Gallium-doped crystals: calculated distance to the site's neighbours, maximum gap near the Fermi level and change in volume per atom

The table below lists the distance to the site's neighbours, maximum gap near the Fermi level and change in volume per atom of 10 gallium-doped crystals. All values were calculated with r2SCAN in VASP.

```
crystal    crystal structure                      defect  mean distance to neighbours (Å)  max. gap near the Fermi level (eV)  change in volume (%)
SiCO4                   P2_1  Ga-doped, cell of 24 atoms                           1.8388                               5.262                  15.1
BeO                 P4_2/mnm  Ga-doped, cell of 32 atoms                           1.9699                               5.000                   5.9
SnSiO4                  P2_1  Ga-doped, cell of 24 atoms                           2.0856                               2.546                   3.0
MgZnO2                  R-3m  Ga-doped, cell of 32 atoms                           2.0700                               2.619                   1.5
MgZn2O3                   R3  Ga-doped, cell of 24 atoms                           1.8940                               1.733                   1.2
SiC                 wurtzite  Ga-doped, cell of 36 atoms                           2.0013                               2.574                   1.1
ScAlInN3                P3m1  Ga-doped, cell of 24 atoms                           2.1641                               2.058                   0.9
Al5As2P3                 R3m  Ga-doped, cell of 30 atoms                           2.4139                               1.656                   0.0
CaLa2RuO6                R-3  Ga-doped, cell of 40 atoms                           2.0072                               1.681                  -0.2
MgSnAs2                I-42d  Ga-doped, cell of 32 atoms                           2.4967                               0.587                  -0.2
```

The table suggests a connection between maximum gap near the Fermi level and change in volume per atom. Crystals with a larger maximum gap near the Fermi level usually show a larger change in volume per atom as well. The tendency does not hold for every pair. Compare Ga-doped MgZnO2 and Ga-doped SnSiO4: Ga-doped MgZnO2 has the larger maximum gap near the Fermi level (2.619 eV against 2.546 eV), while its change in volume per atom is smaller (1.5 % against 3.0 %). The maximum gap near the Fermi level ranges from 0.587 eV for Ga-doped MgSnAs2 to 5.262 eV for Ga-doped SiCO4.